Calculated bulk modulus, volume per atom and Poisson's ratio of crystals that contain zirconium

For each of 7 crystals that contain zirconium, the table gives the bulk modulus, volume per atom and Poisson's ratio, computed with MACE-MPA-0 using the MACE code.

| crystal | structure | bulk modulus (GPa) | volume per atom (Å³) | Poisson's ratio |
|---|---|---|---|---|
| Zr3V2N5 | Immm | 222.7 | 11.069 | 0.289 |
| ZrTiCrN3 | P3m1 | 242.1 | 9.952 | 0.294 |
| ZrHfTi2NbN5 | Imm2 | 262.2 | 10.917 | 0.302 |
| NaZrTiBiO6 | Cm | 56.1 | 16.976 | 0.310 |
| Zr4Zn3SnO12 | Im-3 | 172.5 | 12.556 | 0.334 |
| Zr2CN4 | P-3m1 | 126.5 | 12.816 | 0.359 |
| Zr2V3W4Mo | Cmm2 | 246.4 | 16.446 | 0.366 |

Zr2V3W4Mo has the highest Poisson's ratio in the table, 0.366, and Zr3V2N5 the lowest Poisson's ratio, 0.289. On the whole, crystals with a larger volume per atom also have a higher Poisson's ratio, though the rule is not strict. The comparison of NaZrTiBiO6 with Zr2CN4 goes against the trend. With 16.976 Å³ to 12.816 Å³, NaZrTiBiO6 has the larger volume per atom, but with 0.310 to 0.359, its Poisson's ratio is the lower of the two.